**Ionisation energy, minimum direct gap and electron affinity for a set of films that contain silicon**

The ionisation energy, minimum direct gap and electron affinity listed here for 6 films that contain silicon are calculated values. We obtained them with HSE06 in Quantum ESPRESSO 7.5. The crystal structures were relaxed beforehand with a different method, r2SCAN.

<table>
<tr><th>crystal</th><th>crystal structure</th><th>film</th><th>ionisation energy (eV)</th><th>minimum direct gap (eV)</th><th>electron affinity (eV)</th></tr>
<tr><td>CrSi2(0001)</td><td>P6_222</td><td>12.6 Å</td><td>4.23</td><td>0.548</td><td>3.797</td></tr>
<tr><td>La3SiI5(001)</td><td>P-1</td><td>9.1 Å</td><td>4.28</td><td>1.046</td><td>3.239</td></tr>
<tr><td>SiC(100)</td><td>C2/m</td><td>19.9 Å</td><td>4.54</td><td>1.657</td><td>3.191</td></tr>
<tr><td>TiSi3C4(11-20)</td><td>P3m1</td><td>7.8 Å</td><td>5.09</td><td>1.521</td><td>3.564</td></tr>
<tr><td>TiSiO4(010)</td><td>Pmc2_1</td><td>15.3 Å</td><td>7.58</td><td>4.717</td><td>2.865</td></tr>
<tr><td>SiO2(001)</td><td>rutile</td><td>9.4 Å</td><td>7.86</td><td>4.428</td><td>3.436</td></tr>
</table>

As a rule, the electron affinity is smaller where the minimum direct gap is larger. This is a tendency, not a strict law. TiSi3C4(11-20) and La3SiI5(001) are an example where the tendency fails: the minimum direct gap of TiSi3C4(11-20) is larger (1.521 eV against 1.046 eV), and still its electron affinity, 3.564 eV, is larger than the 3.239 eV found for La3SiI5(001). The electron affinity ranges from 2.865 eV for TiSiO4(010) to 3.797 eV for CrSi2(0001).